**Table of minimum direct gap, formation energy and maximum zone-centre phonon frequency without LO shift, crystals of space group Pmma**

The table below lists minimum direct gap, formation energy and maximum zone-centre phonon frequency without LO shift for 6 crystals of space group Pmma. All values were calculated with PBE in VASP 6.6.1.

```
crystal,minimum direct gap (eV),formation energy (eV/atom),"max. phonon at Γ, no LO shift (cm⁻¹)"
KCaIBr2,3.4,-1.8633,196
RbCaIBr2,3.5,-1.9040,194
TiSnO4,2.7,-2.1420,946
TiSiO4,3.3,-2.9079,1128
GaInCu2O4,0.4,-1.2075,693
CsCaIBr2,3.8,-1.9556,184
```

CsCaIBr2 has the largest minimum direct gap in the table, at 3.8 eV. GaInCu2O4 has the smallest, at 0.4 eV. In most cases, a larger minimum direct gap goes with a lower maximum zone-centre phonon frequency without LO shift.

TiSiO4 and GaInCu2O4 do not fit. With 3.3 eV against 0.4 eV, TiSiO4 has the larger minimum direct gap. Its maximum zone-centre phonon frequency without LO shift, 1128 cm⁻¹, is nonetheless higher than that of GaInCu2O4, 693 cm⁻¹. Moving down the group in KCaIBr2 3.4 eV, RbCaIBr2 3.5 eV, CsCaIBr2 3.8 eV, the minimum direct gap increases every time. The 3 crystals that contain calcium have a mean minimum direct gap of 3.6 eV. The others average 2.1 eV.